Calculations with PBEsol, run in VASP, provide the density of states near the Fermi level, work function and surface energy of the 7 films with (110) faces in the table below.

```json
[
  {"crystal": "Hf2CN(110)", "crystal structure": "P4/mmm", "film": "4.6 Å", "DOS within 0.2 eV of the Fermi level (states/eV per atom)": 0.32, "work function (eV)": 2.736, "surface energy (J/m²)": 1.98},
  {"crystal": "Ti2VC2N(110)", "crystal structure": "I4mm", "film": "6.3 Å", "DOS within 0.2 eV of the Fermi level (states/eV per atom)": 0.35, "work function (eV)": 3.666, "surface energy (J/m²)": 1.57},
  {"crystal": "TiTaC2(110)", "crystal structure": "P4/mmm", "film": "10.9 Å", "DOS within 0.2 eV of the Fermi level (states/eV per atom)": 0.32, "work function (eV)": 3.772, "surface energy (J/m²)": 1.80},
  {"crystal": "Ti2HgSn(110)", "crystal structure": "Pmmm", "film": "9.7 Å", "DOS within 0.2 eV of the Fermi level (states/eV per atom)": 1.03, "work function (eV)": 4.296, "surface energy (J/m²)": 1.22},
  {"crystal": "PtGe2(110)", "crystal structure": "Pnnm", "film": "12.7 Å", "DOS within 0.2 eV of the Fermi level (states/eV per atom)": 0.35, "work function (eV)": 4.363, "surface energy (J/m²)": 1.02},
  {"crystal": "TiTaAl2(110)", "crystal structure": "Pmmm", "film": "6.9 Å", "DOS within 0.2 eV of the Fermi level (states/eV per atom)": 1.05, "work function (eV)": 4.518, "surface energy (J/m²)": 2.01},
  {"crystal": "CuAu(110)", "crystal structure": "P4/mmm", "film": "12.0 Å", "DOS within 0.2 eV of the Fermi level (states/eV per atom)": 0.36, "work function (eV)": 5.007, "surface energy (J/m²)": 1.45}
]
```

Crystals with a larger work function mostly have a higher density of states near the Fermi level as well. TiTaC2(110) runs against this tendency: its work function is larger than that of Ti2VC2N(110) (3.772 eV against 3.666 eV), yet its density of states near the Fermi level is lower (0.32 states/eV per atom against 0.35 states/eV per atom). With 4.296 eV and 4.363 eV, Ti2HgSn(110) and PtGe2(110) almost match in work function, yet they reach a density of states near the Fermi level of 1.03 states/eV per atom and 0.35 states/eV per atom.